Work function and density of states near the Fermi level of films with (001) faces

Listed below are work function and density of states near the Fermi level for 7 films with (001) faces. None of the values is measured, since all come from PBEsol calculations in CP2K. All calculations start from structures that had been relaxed with LDA.

```
crystal       crystal structure                    film  work function (eV)  DOS within 0.2 eV of the Fermi level (states/eV per atom)
YTiO3(001)                 Pnma                   5.2 Å                2.96                                                       0.49
TiSi2(001)                 Fddd                   8.4 Å                3.89                                                       0.70
HfSi(001)                  Pnma                   7.8 Å                4.23                                                       0.76
Ni2CuAg(001)                  –  8 Å, Ag at the surface                4.46                                                       1.02
TiSi(001)                  Pnma                   4.9 Å                4.53                                                       1.14
AlRu(001)                 P2_13                   9.5 Å                4.67                                                       0.86
NiCu(001)                     –  8 Å, Cu at the surface                4.80                                                       1.26
```

Across the table, the work function is largest for NiCu(001) and smallest for YTiO3(001). The two values are 4.80 eV and 2.96 eV. The data show a tendency for the density of states near the Fermi level and the work function to move together. A crystal with a higher density of states near the Fermi level mostly has a larger work function. One exception concerns Ni2CuAg(001) and AlRu(001). Of the two, Ni2CuAg(001) has the higher density of states near the Fermi level, at 1.02 states/eV per atom compared with 0.86 states/eV per atom. Its work function of 4.46 eV is nevertheless smaller than the 4.67 eV found for AlRu(001). Crystals that contain titanium number 3 in this table. Their mean work function is 3.79 eV, compared with 4.54 eV for the others.